The values below are effective hole mass, volume per atom and density of 7 crystals of space group Cmcm, computed with PBE as implemented in VASP. The column for mean atomic mass is derived from the formula alone.

| crystal | hole mass (mₑ) | mean atomic mass (u) | volume per atom (Å³) | density (g/cm³) |
|---|---|---|---|---|
| Lu3NbO7 | 2.14 | 66.35 | 12.54 | 8.78 |
| TiFe2O5 | 1.42 | 29.94 | 11.68 | 4.26 |
| Ag2SiO3 | 1.16 | 48.64 | 15.37 | 5.25 |
| Hf3N2O3 | 0.95 | 76.44 | 14.07 | 9.02 |
| BaZr2PbO6 | 0.83 | 62.30 | 14.80 | 6.99 |
| Ta3N5 | 0.55 | 76.61 | 13.02 | 9.77 |
| SrCdTeO | 0.16 | 85.91 | 25.17 | 5.67 |

The effective hole mass ranges from 0.16 mₑ for SrCdTeO to 2.14 mₑ for Lu3NbO7. Where the mean atomic mass is higher, the effective hole mass is usually smaller. Lu3NbO7 has a higher mean atomic mass than Ag2SiO3 (66.35 u against 48.64 u), yet its effective hole mass is larger: 2.14 mₑ against 1.16 mₑ.